11 crystals that contain hydrogen were calculated with PBEsol in VASP. The table gives their formation energy, density, band gap and mean nearest-neighbour distance.

\begin{tabular}{lrrrrr}
\hline
crystal & structure & formation energy (eV/atom) & density (g/cm³) & band gap (eV) & mean nearest-neighbour distance (Å) \\
\hline
BaCdFeH6 & F-43m & -0.1931 & 5.4 & 1.463 & 1.81 \\
LiAg3Pd2H4 & Amm2 & -0.0806 & 8.6 & 0.000 & 1.85 \\
AsTe3H & R-3 & 0.2290 & 6.7 & 0.000 & 2.36 \\
KAgH2O2 & Pm & -0.9146 & 3.8 & 0.985 & 1.46 \\
MgB2H8 & P4\_2nm & -0.1960 & 1.0 & 5.098 & 1.30 \\
Er2H2C & I-4m2 & -0.1162 & 5.7 & 0.000 & 2.18 \\
BaCaFeH6 & F-43m & -0.5149 & 3.9 & 1.120 & 1.84 \\
Cs4NiPtH4 & P4/mmm & -0.1482 & 5.4 & 0.347 & 2.19 \\
Li3AgH4F8 & R-3m & -2.0755 & 3.0 & 3.101 & 1.39 \\
PbHF & half-Heusler & -0.9165 & 7.7 & 0.000 & 2.51 \\
TaVH & Cm & -0.1753 & 11.7 & 0.000 & 1.83 \\
\hline
\end{tabular}

The mean nearest-neighbour distance is largest for PbHF at 2.51 Å and smallest for MgB2H8 at 1.30 Å. A larger band gap tends to go with a smaller mean nearest-neighbour distance in this set. Compare Cs4NiPtH4 with TaVH: band gap 0.347 eV and 0.000 eV, mean nearest-neighbour distance 2.19 Å and 1.83 Å. Here the larger band gap comes with the larger mean nearest-neighbour distance.